**Computed volume per atom and degree of spin polarisation near the Fermi level for crystals that contain iron**

I calculated the volume per atom and degree of spin polarisation near the Fermi level of 7 crystals that contain iron with PBEsol in VASP and list the results in the table below. The column of mean atomic masses reflects only the composition given by each formula, not the calculations.

| crystal | volume per atom (Å³) | degree of spin polarisation (%) | mean atomic mass (u) |
|---|---|---|---|
| FeCu (WC type) | 11.2 | 33 | 60 |
| CaSc2FeO6 (R-3) | 11.6 | 100 | 28 |
| LuZnFeO4 (R3m) | 11.7 | 83 | 51 |
| Fe3NiPtRu (P4mm) | 12.3 | 28 | 87 |
| Fe3Pd (R-3m) | 12.4 | 61 | 68 |
| Fe3Pt5 (Pm) | 13.9 | 28 | 143 |
| FePd2Ir (Heusler) | 14.1 | 0 | 115 |

Of all entries, CaSc2FeO6 has the highest degree of spin polarisation near the Fermi level (100 %) and FePd2Ir the lowest (0 %). A higher degree of spin polarisation near the Fermi level mostly goes along with a lower mean atomic mass in this set. An exception is found for Fe3Pd and FeCu: the degree of spin polarisation near the Fermi level of Fe3Pd is higher (61 % against 33 %), yet its mean atomic mass is higher (68 u against 60 u).